Table of net spin moment per atom, density of states near the Fermi level and degree of spin polarisation near the Fermi level for crystals of space group P4/mmm that contain platinum

The table below lists net spin moment per atom, density of states near the Fermi level and degree of spin polarisation near the Fermi level for 6 crystals of space group P4/mmm that contain platinum, calculated with LDA in FLEUR. Before the calculations, each structure was relaxed with PBE. The mean atomic mass column is derived from the formula and was not calculated.

```
crystal   mean atomic mass (u)  net moment per atom (μB)  DOS within 0.2 eV of the Fermi level (states/eV per atom)  degree of spin polarisation (%)
Al2CoPt                     77                     0.140                                                      0.533                             2.67
CoPt                       127                     1.091                                                      1.216                            61.65
MnNi6Pt                     75                     0.804                                                      1.698                            31.95
Mn5Pt2Re                   106                     0.315                                                      0.766                            11.77
NiPt                       127                     0.459                                                      1.744                            39.15
NiAgPt2                    139                     0.184                                                      1.200                            12.27
```

- CoPt has the highest degree of spin polarisation near the Fermi level, 61.65 %, and Al2CoPt the lowest, 2.67 %.
- Net spin moment per atom generally follows degree of spin polarisation near the Fermi level: crystals whose degree of spin polarisation near the Fermi level is higher mostly have a larger net spin moment per atom.
- An exception: NiPt has a degree of spin polarisation near the Fermi level of 39.15 % against 31.95 % for MnNi6Pt, so the higher value, but a net spin moment per atom of 0.459 μB against 0.804 μB, which is smaller.